The table lists formation energy, density and mean nearest-neighbour distance for 12 crystals that contain zirconium. All values were calculated with SevenNet-0 in SevenNet.

```json
[
  {"crystal": "Ba2SrZr3O9 (Pmm2)", "formation energy (eV/atom)": -3.2547, "density (g/cm³)": 5.671, "mean nearest-neighbour distance (Å)": 2.2624},
  {"crystal": "ZrHf2NbO8 (Pmm2)", "formation energy (eV/atom)": -3.1694, "density (g/cm³)": 8.180, "mean nearest-neighbour distance (Å)": 2.0646},
  {"crystal": "ZrHfSi2O8 (Cm)", "formation energy (eV/atom)": -2.9968, "density (g/cm³)": 5.048, "mean nearest-neighbour distance (Å)": 1.7620},
  {"crystal": "Sr2ZrPbO6 (Amm2)", "formation energy (eV/atom)": -2.4418, "density (g/cm³)": 6.151, "mean nearest-neighbour distance (Å)": 2.1961},
  {"crystal": "Zr2TiPb3O9 (Cm)", "formation energy (eV/atom)": -2.4183, "density (g/cm³)": 7.633, "mean nearest-neighbour distance (Å)": 2.0890},
  {"crystal": "ZrGeSn2O8 (Pmm2)", "formation energy (eV/atom)": -1.8994, "density (g/cm³)": 6.345, "mean nearest-neighbour distance (Å)": 2.0109},
  {"crystal": "ZrSi2N4 (I-42d)", "formation energy (eV/atom)": -1.1177, "density (g/cm³)": 4.463, "mean nearest-neighbour distance (Å)": 1.8053},
  {"crystal": "Zr4WC5 (R-3m)", "formation energy (eV/atom)": -0.6957, "density (g/cm³)": 8.063, "mean nearest-neighbour distance (Å)": 2.3006},
  {"crystal": "ZrHf5C2 (C2)", "formation energy (eV/atom)": -0.5255, "density (g/cm³)": 11.062, "mean nearest-neighbour distance (Å)": 2.2713},
  {"crystal": "Zr2Au (I4/mmm)", "formation energy (eV/atom)": -0.4145, "density (g/cm³)": 9.794, "mean nearest-neighbour distance (Å)": 3.0094},
  {"crystal": "ZrAu7Pt (Imm2)", "formation energy (eV/atom)": -0.2718, "density (g/cm³)": 16.950, "mean nearest-neighbour distance (Å)": 2.8280},
  {"crystal": "ZrZn2Cu3 (P-3m1)", "formation energy (eV/atom)": -0.1601, "density (g/cm³)": 7.836, "mean nearest-neighbour distance (Å)": 2.5397}
]
```

Where the mean nearest-neighbour distance is larger, the density is usually higher as well. Compare Ba2SrZr3O9 (mean nearest-neighbour distance 2.2624 Å, density 5.671 g/cm³) with ZrHf2NbO8 (mean nearest-neighbour distance 2.0646 Å, density 8.180 g/cm³). Ba2SrZr3O9 has the larger mean nearest-neighbour distance, yet the lower density. At 16.950 g/cm³, the density of ZrAu7Pt is the highest in the table. The lowest is that of ZrSi2N4, at 4.463 g/cm³.